### Summary of bulk modulus, shear modulus and Debye temperature for crystals that contain lead

This memo covers 8 crystals that contain lead. Their bulk modulus, shear modulus and Debye temperature were calculated with the unnamed plane-wave code using HSE06, and the results are tabulated below. The mean atomic mass column comes from the formula alone and involves no calculation.

```
crystal	structure	bulk modulus (GPa)	shear modulus (GPa)	elastic Debye temperature (K)	mean atomic mass (u)
SrPbO3	cubic perovskite	134	71.1	411.33	68.6
Cd5PbS6	C2/m	74	33.0	275.74	80.1
PbS	rock salt	57	32.9	232.52	119.6
CdPb5S6	C2/m	54	27.1	217.92	111.7
CdPbS2	C2/m	63	26.9	231.77	95.9
PdPb	NiAs type	91	21.9	163.26	156.8
PtPb2	fluorite	80	18.1	133.81	203.2
AuPb	NiAs type	67	15.9	125.76	202.1
```

SrPbO3 shows the highest bulk modulus in the table, at 134 GPa, whilst CdPb5S6 shows the lowest, at 54 GPa. The bulk modulus shows no clear dependence on the Debye temperature in these results. Averaged over the 4 crystals that contain sulfur, the bulk modulus is 62 GPa. For the others the mean is 93 GPa.